**Calculated Fermi velocity and density of states near the Fermi level of crystals that contain carbon**

Listed are 6 crystals that contain carbon together with their Fermi velocity and density of states near the Fermi level. The numbers come from calculations with AM05, run in ABINIT. Structures were relaxed with PBE first, and the properties were then calculated on those fixed structures with a different method.

```
crystal	structure	mean Fermi velocity (×10⁵ m/s)	DOS within 0.2 eV of the Fermi level (states/eV per atom)
SiC	rock salt	4.92	0.153
SiC	Pmma	7.78	0.213
TaSiC2	P3m1	3.31	0.486
TiNbC2	P-6m2	2.80	0.684
HfNbC2	P-6m2	2.98	0.707
ZrNbC2	P-6m2	2.92	0.724
```

- The density of states near the Fermi level spans a range from 0.153 states/eV per atom for SiC (rock salt) up to 0.724 states/eV per atom for ZrNbC2, which mark the lowest and highest values in the set.
- As a rough rule in this set, the higher the density of states near the Fermi level, the lower the Fermi velocity, with some pairs breaking the pattern.
- A case that breaks the pattern is SiC (Pmma). Its density of states near the Fermi level of 0.213 states/eV per atom is higher than the 0.153 states/eV per atom of SiC (rock salt), and yet its Fermi velocity, at 7.78 ×10⁵ m/s, is higher than the 4.92 ×10⁵ m/s of SiC (rock salt).
- Consider TiNbC2 0.684 states/eV per atom, ZrNbC2 0.724 states/eV per atom, HfNbC2 0.707 states/eV per atom. Only one element differs between neighbours, moving down a group, and the density of states near the Fermi level changes direction along the way.